I run PBEsol calculations in VASP for 9 crystals of space group C2/m, and the table shows the resulting longitudinal speed of sound and Young's modulus.

```
crystal,longitudinal speed of sound (km/s),Young's modulus (GPa)
K4AgAuAs2,2.98,30
Pb2SeS,3.49,79
Ca2Mg4Te3S3,4.53,67
Mg6Te4SeS,4.78,89
Na3LuY2S6,4.89,80
Sc3InN4,8.35,331
Sc3GaN4,8.80,328
YSc4N5,9.23,368
Sc3AlN4,9.98,380
```

K4AgAuAs2 has the lowest longitudinal speed of sound, 2.98 km/s, and Sc3AlN4 the highest, 9.98 km/s. Crystals with a higher Young's modulus mostly have a higher longitudinal speed of sound as well, though not without exception.

Against this tendency, Pb2SeS has a higher Young's modulus than Ca2Mg4Te3S3 (79 GPa against 67 GPa) and yet a lower longitudinal speed of sound (3.49 km/s against 4.53 km/s). Averaged over the crystals that contain scandium, 4 in all, the longitudinal speed of sound is 9.09 km/s. For the rest it is 4.13 km/s.